# Computed band gap and minimum optical phonon frequency for a set of crystals of space group P-4m2 that contain oxygen

The following table contains calculated band gap and minimum optical phonon frequency for 12 crystals of space group P-4m2 that contain oxygen. All calculations used PBEsol and were run in VASP.

| crystal | band gap (eV) | min. optical phonon at Γ (cm⁻¹) |
|---|---|---|
| ZrNbO4 | 0.00 | 69.5 |
| Cs2K3CuTeO2 | 0.82 | 23.1 |
| CaCdO2 | 1.33 | 129.8 |
| HfSn3O8 | 1.33 | -51.2 |
| LaNbO4 | 1.35 | -229.5 |
| Hf3SiO8 | 1.87 | -241.2 |
| TiGeO4 | 1.99 | 135.4 |
| HfSiO4 | 2.21 | -137.9 |
| Zr3TiO8 | 2.29 | -174.9 |
| HfTiO4 | 2.37 | -135.0 |
| Hf3SnO8 | 2.61 | -51.1 |
| ZrHfSi2O8 | 3.40 | 67.8 |

TiGeO4 shows the highest minimum optical phonon frequency of all entries, 135.4 cm⁻¹. At the other end of the range lies Hf3SiO8, with -241.2 cm⁻¹. No clear relation between the band gap and the minimum optical phonon frequency is apparent in this table. HfSn3O8 (1.33 eV) and LaNbO4 (1.35 eV) differ little in band gap. Their minimum optical phonon frequencies, -51.2 cm⁻¹ and -229.5 cm⁻¹, are however clearly distinct.

With PBEsol, calculated band gaps typically fall below measured ones. The table follows the usual convention of reporting imaginary phonon frequencies as negative values. A structure with such a frequency is not stable in this form.